The table below lists 20 point defects in crystals that contain rubidium together with their distance to the site's neighbours and change in volume per atom, all of which were calculated with r2SCAN in VASP.

```
crystal      crystal structure                      defect  mean distance to neighbours (Å)  change in volume (%)
RbSO2F                  P2_1/m                       25% H                           1.3718                 −3.69
CsRbSnI6                 F-43m  Fe-doped, cell of 36 atoms                           2.7678                 −2.43
Rb2MnF4                 I4/mmm  Ni-doped, cell of 28 atoms                           2.0332                 −2.14
RbCdF3        cubic perovskite  Ga-doped, cell of 35 atoms                           1.9318                 −1.88
Rb2Te             antifluorite   P-doped, cell of 24 atoms                           3.5992                 −1.63
RbKIBr                  P4/mmm   S-doped, cell of 32 atoms                           3.3737                 −1.61
RbIn6Au4                 P-6m2                    12.5% Cu                           2.8428                 −1.45
RbZn4As3                P4/mmm  Si-doped, cell of 32 atoms                           2.5457                 −1.08
RbScCdN2                 P-4m2   K-doped, cell of 30 atoms                           3.1186                 −0.73
Rb2NaFeF6                Fm-3m   K-doped, cell of 40 atoms                           2.9461                 −0.69
RbBi2              cubic Laves                     12.5% K                           4.0087                 −0.44
Cs3RbBr4                 Im-3m  Se-doped, cell of 32 atoms                           3.7253                  0.27
RbPb2PBr2                P-6m2  Ge-doped, cell of 24 atoms                           2.9986                  0.63
Rb3Cr2Cl9             P6_3/mmc  Br-doped, cell of 28 atoms                           2.6012                  1.08
RbCOF3                  P2_1/c   N-doped, cell of 24 atoms                           1.3016                  1.34
RbLiSe                  P4/nmm  Zn-doped, cell of 24 atoms                           2.7196                  1.86
RbLiTa2O6                 Pmm2                     16.7% F                           2.2782                  2.95
RbMgBO3               P6_3/mmc  Si-doped, cell of 36 atoms                           1.6415                  3.73
Rb3NbO8                  I-42m   P-doped, cell of 24 atoms                           1.6457                  5.86
RbKAl2Ge2O8                 P3                     12.5% H                           1.9647                  6.01
```

No clear trend emerges when the distance to the site's neighbours is set against the change in volume per atom for the crystals listed here.